Calculations with PET-OMat-S, run in UPET, gave the density, minimum optical phonon frequency, Young's modulus and maximum zone-centre phonon frequency without LO shift of 15 crystals of space group Pmm2, which are listed in the table.

```
crystal,density (g/cm³),min. optical phonon at Γ (cm⁻¹),Young's modulus (GPa),"max. phonon at Γ, no LO shift (cm⁻¹)"
VCrN2,6.6,277,607.73,704.19
TaVN2,11.0,240,547.26,622.29
MnCoB4,5.6,230,408.95,848.83
TiNbAl2Ru4,8.4,114,171.14,354.14
Ni3Pd2PtRu2,12.2,98,219.87,225.88
Nb3V3GeSn,7.8,97,135.10,248.77
NiCu2Ag,9.3,94,114.28,238.19
Fe2Ni2PdPt3,14.0,85,207.42,237.34
Ni6Si5Ge,6.6,82,141.65,409.96
CaTi2PbO6,5.4,76,93.38,765.30
Ca2NbFeO6,4.2,62,109.04,748.83
CoAg2Au,12.0,61,81.12,185.97
GeSnPbC,7.0,56,49.60,497.53
MgBeCd2Se4,4.7,45,52.83,457.42
Zn3Pt3Sn2,11.9,23,56.97,224.28
```

The maximum zone-centre phonon frequency without LO shift ranged from 185.97 cm⁻¹ for CoAg2Au to 848.83 cm⁻¹ for MnCoB4, so these two crystals had the lowest and the highest maximum zone-centre phonon frequency without LO shift in the set. Crystals with a higher density mostly had a lower maximum zone-centre phonon frequency without LO shift. Comparing VCrN2 with MgBeCd2Se4 went against the tendency: the density of VCrN2 was higher (6.6 g/cm³ against 4.7 g/cm³), yet its maximum zone-centre phonon frequency without LO shift was higher (704.19 cm⁻¹ against 457.42 cm⁻¹). Another exception was found for TaVN2 and Nb3V3GeSn. Although the density of TaVN2 was higher (11.0 g/cm³, compared with 7.8 g/cm³ for Nb3V3GeSn), its maximum zone-centre phonon frequency without LO shift of 622.29 cm⁻¹ was higher than the 248.77 cm⁻¹ of Nb3V3GeSn. Among the crystals in the table, 3 contain platinum. Their mean maximum zone-centre phonon frequency without LO shift came to 229.17 cm⁻¹, while the remaining crystals averaged 506.79 cm⁻¹. It should be kept in mind that calculations of this kind do not establish that every crystal here can be made. Some are known only on paper.